### Table of formation energy and lattice parameter a for crystals of space group I-4 that contain sulfur

Calculations with AM05 in SIESTA 5.4.2 gave the formation energy and lattice parameter a shown below for 6 crystals of space group I-4 that contain sulfur. The mean atomic mass is not a calculated result. It follows from the chemical formula.

```
crystal     formation energy (eV/atom)   a (Å)  mean atomic mass (u)
Na2AlGaS4                      -1.1302  6.3694                    34
ZrHfTiSiS8                     -1.2188  5.9358                    50
Ga2CdS4                        -0.6900  5.5502                    54
AlGaAg2S4                      -0.6362  5.6968                    55
In2CuAgS4                      -0.4262  5.6583                    66
AlGaAu2S4                      -0.4434  5.6247                    77
```

The lattice parameter a ranges from 5.5502 Å for Ga2CdS4 to 6.3694 Å for Na2AlGaS4. Most crystals with a higher mean atomic mass show a smaller lattice parameter a. One exception is In2CuAgS4 against Ga2CdS4: In2CuAgS4 has the higher mean atomic mass (66 u against 54 u), yet its lattice parameter a is larger (5.6583 Å against 5.5502 Å).